# Transverse speed of sound, elastic constant C12, Poisson's ratio and effective hole mass computed for crystals that contain arsenic

The table lists the transverse speed of sound, elastic constant C12, Poisson's ratio and effective hole mass of 8 crystals that contain arsenic, as calculated with r2SCAN in VASP 6.6.1.

| crystal | structure | transverse speed of sound (km/s) | C12 (GPa) | Poisson's ratio | hole mass (mₑ) |
|---|---|---|---|---|---|
| In3AsP2 | I-4m2 | 2.554 | 27.6 | 0.28 | 0.12 |
| GaAlAs2 | R3m | 3.199 | 44.3 | 0.24 | 0.18 |
| AlIn2AsP2 | I-4m2 | 2.879 | 32.0 | 0.28 | 0.21 |
| B2SbAs | R3m | 4.326 | 47.6 | 0.15 | 0.21 |
| GaAlAs2 | P3m1 | 3.185 | 49.2 | 0.25 | 0.22 |
| Al2SbAs | P-4m2 | 3.080 | 24.5 | 0.25 | 0.22 |
| KSnAs | P6_3mc | 2.147 | 18.2 | 0.23 | 0.36 |
| CsMg4As2P | P4/mmm | 2.596 | 15.0 | 0.22 | 1.00 |

Where the transverse speed of sound is higher, the elastic constant C12 is usually higher too. This does not hold for GaAlAs2 (R3m) and GaAlAs2 (P3m1). The transverse speed of sound of GaAlAs2 (R3m) is higher, 3.199 km/s against 3.185 km/s, while its elastic constant C12 is lower, 44.3 GPa against 49.2 GPa. B2SbAs has the highest transverse speed of sound of the table, 4.326 km/s, and KSnAs the lowest, 2.147 km/s.